Calculated values of change in volume per atom, maximum gap near the Fermi level and distance to the site's neighbours for point defects in crystals that contain phosphorus

Calculations with LDA in CP2K 2026.2 yield the change in volume per atom, maximum gap near the Fermi level and distance to the site's neighbours for 15 point defects in crystals that contain phosphorus. These values make up the table.

```
crystal     crystal structure                                              defect  change in volume (%)  max. gap near the Fermi level (eV)  mean distance to neighbours (Å)
As2PN5                     Cm                                              25% Ge                  0.79                                1.45                             1.79
AlBPN                   P-6m2  12.5% Ti, +1.5% biaxial strain in the (0001) plane                 -3.54                                0.52                             1.89
B6AsP5                     Cm                                              20% Si                  1.37                                0.50                             2.02
AlGa3P4                  P3m1                                            8.33% Si                 -0.42                                0.95                             2.27
GaAlP2                     Pm                                            12.5% Zn                 -0.34                                1.31                             2.33
GaIn2P3                  P3m1                          Ge-doped, cell of 24 atoms                 -1.11                                0.50                             2.37
Al2GaBP4                 Pmm2                          Ge-doped, cell of 32 atoms                  3.11                                0.69                             2.41
AlGaInP3                 P3m1                          Hg-doped, cell of 36 atoms                  0.82                                0.80                             2.50
CdGeP2                  I-42d                                            12.5% In                  1.02                                0.75                             2.54
Ga3In2P5                 Imm2                          Sn-doped, cell of 30 atoms                  2.29                                0.57                             2.54
Al2AsP                   P3m1                          Sn-doped, cell of 32 atoms                  2.25                                0.88                             2.57
Ga2AsP                     Cm                                            16.7% Sn                  4.63                                0.37                             2.57
AlGa5As2P4               P3m1                          Pb-doped, cell of 36 atoms                  1.88                                0.34                             2.60
Al6SbAs4P                C222                                              25% Te                  3.94                                0.84                             2.71
ZnSnP2                  I-42d                                              10% Te                  2.50                                0.49                             2.77
```

Of all crystals in the table, Ga2AsP with 16.7% Sn has the largest change in volume per atom, at 4.63 %. The smallest change in volume per atom belongs to AlBPN with 12.5% Ti, at -3.54 %. Where the distance to the site's neighbours is larger, the change in volume per atom is usually larger too.

Pb-doped AlGa5As2P4 and Ge-doped Al2GaBP4 form an exception. The distance to the site's neighbours of Pb-doped AlGa5As2P4 (2.60 Å) is larger than that of Ge-doped Al2GaBP4 (2.41 Å). Even so, the change in volume per atom of Pb-doped AlGa5As2P4 (1.88 %) is smaller than that of Ge-doped Al2GaBP4 (3.11 %). CdGeP2 with 12.5% In and Ga2AsP with 16.7% Sn have nearly the same distance to the site's neighbours, 2.54 Å and 2.57 Å. Their changes in volume per atom differ clearly, at 1.02 % and 4.63 %.